Collected here are the band gaps of 15 crystals that contain cadmium, as obtained from PBE calculations in CP2K 2026.2. Structural relaxation had already been done with LDA, and the calculations use those structures. No calculation is needed for the mean atomic mass, which is given by the formula. As a rule, the band gaps obtained with PBE are smaller than measured band gaps.

\begin{tabular}{lrr}
\hline
crystal & mean atomic mass (u) & band gap (eV) \\
\hline
MgZnCdHg3Te6 (P1) & 130.8 & 0.3 \\
CdHgTeS (P3m1) & 118.2 & 0.0 \\
Cd3Te2Se (P3m1) & 111.9 & 0.5 \\
Cd5Te4S (R3m) & 110.5 & 0.4 \\
Zn5CdTe6 (C222) & 100.4 & 0.5 \\
LiCdCo4Au2 (Pmmm) & 93.6 & 0.0 \\
Cd8Se7S (Pm) & 92.8 & 0.8 \\
Zn3Cd2Se2S3 (R3m) & 67.5 & 1.2 \\
Mg3ZnCd4S8 (Pm) & 52.8 & 1.9 \\
Mg3Zn2Cd3S8 (Pm) & 49.8 & 2.0 \\
Sc2CdS4 (Ama2) & 47.2 & 1.8 \\
Sc2CdS4 (I-4) & 47.2 & 2.3 \\
Sc2CdS4 (Aem2) & 47.2 & 2.3 \\
In2CdSiO6 (I4/m) & 46.6 & 0.3 \\
ZnCdF4 (Cmmm) & 42.3 & 3.0 \\
\hline
\end{tabular}

Taken on their own, the 3 crystals that contain scandium give a mean band gap of 2.1 eV, against 0.9 eV for the rest. On the whole, a larger band gap goes with a lower mean atomic mass in this table. For Zn3Cd2Se2S3 and In2CdSiO6 the tendency does not hold. With 1.2 eV, the band gap of Zn3Cd2Se2S3 is larger than the 0.3 eV of In2CdSiO6, yet its mean atomic mass, 67.5 u, is higher than 46.6 u.